**Crystals that contain manganese and their net spin moment per atom and formation energy**

Here are 8 crystals that contain manganese, and for each one we've got the net spin moment per atom and formation energy, computed with r2SCAN using the unnamed plane-wave code.

```
crystal    structure  net moment per atom (μB)  formation energy (eV/atom)
LaMnAsO       P4/nmm                       0.0                      -2.213
Sr4MnCuO6       C2/m                       0.3                      -2.495
MnZnF6         Fm-3m                       0.4                      -2.632
MnRu5Sn6        C2/m                       0.5                      -0.093
MnCuO2        I4_122                       1.0                      -1.285
Mn2C          I4/mcm                       1.7                       0.270
MnCo5Pd2      I4/mmm                       1.8                      -0.040
MnCo5Pt2      I4/mmm                       1.8                      -0.181
```

In most cases, a crystal with a higher formation energy also has a larger net spin moment per atom. LaMnAsO and MnZnF6 don't follow the trend. The formation energy of LaMnAsO is -2.213 eV/atom, that of MnZnF6 -2.632 eV/atom, yet LaMnAsO has the smaller net spin moment per atom: 0.0 μB against 0.4 μB.